Below are the change in volume per atom and distance to the site's neighbours of 16 point defects in crystals that contain phosphorus. They were calculated with Quantum ESPRESSO 7.5, using PBEsol.

| crystal | crystal structure | defect | change in volume (%) | mean distance to neighbours (Å) |
|---|---|---|---|---|
| Al2GaAsP2 | Imm2 | Sn-doped, cell of 30 atoms | 1.23 | 2.5631 |
| In2AsP | R3m | 25% Si | −5.28 | 2.4597 |
| BaGeP2O8 | C2/m | Cl-doped, cell of 36 atoms | 3.45 | 2.6202 |
| Ga4SbAs2P | R3m | Ge-doped, cell of 32 atoms | −1.87 | 2.4140 |
| AlInSbP | P3m1 | Pb-doped, cell of 36 atoms | 2.04 | 2.8230 |
| Ga3PN2 | R3 | Sn-doped, cell of 24 atoms | 3.01 | 2.3356 |
| In5BP2N4 | P3m1 | Ge-doped, cell of 36 atoms | −1.09 | 1.9251 |
| Ga3PO7 | R3m | F-doped, cell of 33 atoms | 3.24 | 1.6452 |
| B4PN3 | Cm | Si-doped, cell of 40 atoms | 5.41 | 1.8779 |
| Hf2Nb2PC2N | I4/mmm | O-doped, cell of 32 atoms | 0.61 | 2.4237 |
| Na2Mn2AsP | P4mm | Sb-doped, cell of 24 atoms | 4.78 | 2.5751 |
| Ga3SbP2 | P3m1 | 16.7% Zn | −1.29 | 2.3714 |
| Rb3KZnP2 | R3m | 25% Se | 5.14 | 2.3615 |
| AlGaInP3 | Imm2 | Ge-doped, cell of 30 atoms | 0.80 | 2.5082 |
| ZnAuP3 | C2/m | 25% Al | −0.23 | 2.6301 |
| AlGaAsP | Fmm2 | 25% Ni | −3.01 | 2.2421 |

The largest change in volume per atom was found for Si-doped B4PN3, at 5.41 %. The smallest change in volume per atom belonged to In2AsP with 25% Si, at −5.28 %. In these results, change in volume per atom and distance to the site's neighbours did not appear to be related in any clear way. The 5 crystals that contain arsenic had a mean change in volume per atom of −0.83 %, the others one of 1.92 %.